Below are 12 boron interstitials with their density of states near the Fermi level and defect formation energy. All values were calculated with PBEsol using SIESTA 5.4.2.

| crystal | crystal structure | defect | DOS within 0.4 eV of the Fermi level (states/eV per atom) | defect formation energy (eV) |
|---|---|---|---|---|
| ZrTiN2 | R-3m | B interstitial, cell of 29 atoms | 0.4 | 3.93 |
| Ti2NO | R-3m | B interstitial, cell of 29 atoms | 0.4 | 3.22 |
| WB2 | P6_3/mmc | B interstitial, cell of 49 atoms | 0.3 | 3.02 |
| PdTe2 | CdI2 type | B interstitial, cell of 28 atoms | 0.5 | 2.07 |
| Ta2AlC | P6_3/mmc | B interstitial, cell of 33 atoms | 0.4 | 1.89 |
| Nb3In | Pm-3n | B interstitial, cell of 33 atoms | 1.1 | 1.21 |
| YNbBe2Si2 | P-3m1 | B interstitial, +2% biaxial strain in the (0001) plane, cell of 25 atoms | 0.3 | 1.20 |
| V2N | P-31m | B interstitial, cell of 28 atoms | 0.6 | 1.19 |
| LaAu | Cmcm | B interstitial, −0.5% biaxial strain in the (001) plane, cell of 25 atoms | 0.8 | 1.05 |
| TiCo2NiSi5 | Imm2 | B interstitial, cell of 37 atoms | 0.4 | 0.75 |
| Al4CuRu | P4/mmm | B interstitial, cell of 25 atoms | 0.3 | 0.11 |
| WMoB | P3m1 | B interstitial, cell of 28 atoms | 0.4 | −0.06 |

No clear link between the defect formation energy and the density of states near the Fermi level appears in these data. The B interstitial in ZrTiN2 has the highest defect formation energy (3.93 eV), while the B interstitial in WMoB has the lowest defect formation energy (−0.06 eV).

All defects are neutral. Their energies refer to atoms exchanged with the pure elements.